# Mean nearest-neighbour distance, density and band gap for a set of crystals that contain oxygen

The following table contains calculated values of the mean nearest-neighbour distance, density and band gap for 16 crystals that contain oxygen. The calculations were carried out in SIESTA with PBE. It should be noted that the mean atomic mass is taken from the formula rather than from the calculations.

```
crystal             mean nearest-neighbour distance (Å)  density (g/cm³)  band gap (eV)  mean atomic mass (u)
La2MgTiO6 (R-3)                                    2.07            5.930          3.219                    45
LuYMgO4 (I4mm)                                     2.03            6.888          3.193                    50
LuYSc2O6 (Pm)                                      2.10            5.495          2.994                    45
GeO2 (C2/c)                                        1.78            3.635          2.972                    35
RbNaH2O2 (Pm)                                      1.51            2.313          2.495                    24
Li5SbO5 (C2/m)                                     2.01            3.474          2.481                    21
LaScAlBiO6 (R3)                                    2.06            6.321          2.425                    52
CdHgW2O8 (P2)                                      1.93            8.364          2.396                    67
Ba3ZrSn2O9 (Cmmm)                                  2.27            6.547          1.519                    59
SrSn2PbO6 (P4/mmm)                                 2.24            7.297          0.442                    63
K2SeO (P-6m2)                                      2.57            2.632          0.307                    43
MgZnCd2O4 (P3m1)                                   2.07            5.337          0.237                    47
TaV2BiO10 (Pm)                                     1.84            5.391          0.000                    47
VMn3O8 (C2/m)                                      1.89            4.966          0.000                    29
NaVSO2 (P4/mmm)                                    2.14            3.377          0.000                    28
CsLaIrO4 (I4mm)                                    2.20            8.171          0.000                    75
```

The values of the band gap and of the mean nearest-neighbour distance show no evident relation to each other in this table.